Crystals of four elements: calculated Fermi velocities

We calculated the Fermi velocities of 9 crystals of four elements with LAK in VASP 6.6.1. The table gives the values. The crystal structures had been relaxed beforehand with r2SCAN. Unlike the other columns, the mean atomic mass did not come from the calculations. It followed directly from the formula.

| crystal | mean Fermi velocity (×10⁵ m/s) | mean atomic mass (u) |
|---|---|---|
| CoNiSiGe (Pmm2) | 3.1 | 54.6 |
| NbMoCN (P3m1) | 3.8 | 53.7 |
| NbAlCuRu (Pmmm) | 5.9 | 71.1 |
| GeSnPbC (P3m1) | 6.2 | 102.6 |
| AuBiTeSe (R3m) | 6.9 | 153.1 |
| InCuAgIr (Pmmm) | 7.4 | 119.6 |
| InNiAgAu (F-43m) | 9.0 | 119.6 |
| InAgAuPd (F-43m) | 12.3 | 131.5 |
| InCuAgAu (F-43m) | 14.1 | 120.8 |

A higher mean atomic mass tended to go with a higher Fermi velocity in this set. The tendency did not hold for AuBiTeSe and InNiAgAu. Although the mean atomic mass of AuBiTeSe was higher (153.1 u, compared with 119.6 u), its Fermi velocity came out lower (6.9 ×10⁵ m/s, compared with 9.0 ×10⁵ m/s). Averaged over the 4 crystals that contain indium, the Fermi velocity was 10.7 ×10⁵ m/s. For the other crystals, the mean was 5.2 ×10⁵ m/s. InCuAgIr and InCuAgAu had nearly the same mean atomic mass (119.6 u and 120.8 u) but a clearly different Fermi velocity: 7.4 ×10⁵ m/s against 14.1 ×10⁵ m/s.